# Calculated bulk modulus and shear modulus for crystals that contain tin

For 8 crystals that contain tin, bulk modulus and shear modulus were calculated with PET-OMAD-S using UPET and are tabulated below.

| crystal | structure | bulk modulus (GPa) | shear modulus (GPa) |
|---|---|---|---|
| SnPb2C | P3m1 | 45.97 | 8 |
| Sn6Te3Se2S | C2/m | 47.72 | 25 |
| CdCu2SnTeSe3 | Aem2 | 55.88 | 19 |
| SiGe3Sn2 | Cm | 56.67 | 29 |
| CuSnP2 | I-42d | 79.40 | 12 |
| InAg9AuSn | P4mm | 105.43 | 29 |
| Mg4HfSi2SnN8 | P1 | 142.22 | 72 |
| Si2GeSn3C6 | Cm | 157.74 | 103 |

Of all entries, Si2GeSn3C6 has the highest bulk modulus and SnPb2C the lowest bulk modulus, at 157.74 GPa and 45.97 GPa. Where the shear modulus is higher, the bulk modulus is mostly higher as well. Sn6Te3Se2S is an exception: its shear modulus is higher than that of CuSnP2 (25 GPa against 12 GPa), yet its bulk modulus is lower (47.72 GPa against 79.40 GPa). For the 3 crystals that contain silicon, the bulk modulus averages 118.88 GPa. The remaining crystals average 66.88 GPa.